Table of band gap and effective hole mass for crystals that contain yttrium

In the following table, 9 crystals that contain yttrium are compared by their band gap and effective hole mass, as calculated with LDA in VASP 6.6.1. For the relaxation of the structures, which was done first, PBE was used.

```
crystal      structure  band gap (eV)  hole mass (mₑ)
Y2TaNbO8          Immm          2.238             2.3
LaYSc2O6         P-6m2          3.053             2.0
LaYSc2O6         P-3m1          3.113             1.6
La5Y3H8O8        P-4m2          2.301             0.9
LaY3Al4O12       Im-3m          2.889             0.8
Y6GaInN8          C2/m          0.776             0.6
Y2Sc4AlInN8        P-1          0.544             0.5
Y6AlGaN8          C2/m          0.470             0.4
Y2ScInN4         I-4m2          0.729             0.4
```

In most cases, a crystal with a larger effective hole mass than another also has the larger band gap of the two. Against this tendency, the band gap of Y2TaNbO8 is smaller than that of LaYSc2O6 (P-3m1), 2.238 eV as opposed to 3.113 eV, even though Y2TaNbO8 has the larger effective hole mass of the two (2.3 mₑ as opposed to 1.6 mₑ).